Using GPAW with PBE, we computed the surface energy, minimum direct gap and ionisation energy of 17 films with (11-20) faces. The table summarizes the results.

```
crystal            crystal structure    film  surface energy (J/m²)  minimum direct gap (eV)  ionisation energy (eV)
KNaCl2(11-20)                   R-3m   4.3 Å                  0.203                      4.6                     6.2
ZnS(11-20)                    P6_3mc   3.8 Å                  0.307                      3.0                     6.2
Mg2ZnTe2S(11-20)                P3m1   6.5 Å                  0.215                      2.1                     5.7
ZnCdSeS(11-20)                  P3m1   6.2 Å                  0.311                      2.0                     6.0
AlInAsP(11-20)                   R3m   4.1 Å                  0.452                      2.0                     5.6
ScAgS2(11-20)                    R3m   7.5 Å                  0.432                      1.8                     5.8
CdHgTeS(11-20)                   R3m   4.4 Å                  0.110                      1.7                     5.5
ScAlN2(11-20)                   R-3m   6.1 Å                  2.379                      1.7                     3.9
AlIn2SbAs2(11-20)               P3m1   4.4 Å                  0.329                      1.6                     5.2
Ga3AlAs4(11-20)                 P3m1   8.1 Å                  0.511                      1.5                     5.3
Ga2InSb2As(11-20)               P3m1   4.4 Å                  0.297                      1.4                     5.0
ZnSiN2(11-20)                   R-3m   8.5 Å                  1.451                      1.2                     5.3
HgCdTe2(11-20)                  P3m1   9.4 Å                  0.126                      1.1                     5.3
Al4Bi2SbP(11-20)                P3m1   8.7 Å                  0.317                      1.1                     4.7
SrIn2P2(11-20)              P6_3/mmc   8.3 Å                  0.697                      0.5                     3.6
LiGaTe2(11-20)                   R3m  15.4 Å                  0.135                      0.4                     5.1
InCuO2(11-20)                   R-3m   5.0 Å                  0.864                      0.3                     4.7
```

Broadly, a higher ionisation energy goes with a larger minimum direct gap in this set. HgCdTe2(11-20) runs against this trend: its ionisation energy is higher than that of ScAlN2(11-20) (5.3 eV against 3.9 eV), yet its minimum direct gap, at 1.1 eV, is smaller than the 1.7 eV of ScAlN2(11-20). Mean ionisation energy: 5.8 eV for the 5 crystals that contain sulfur, 5.0 eV for the others.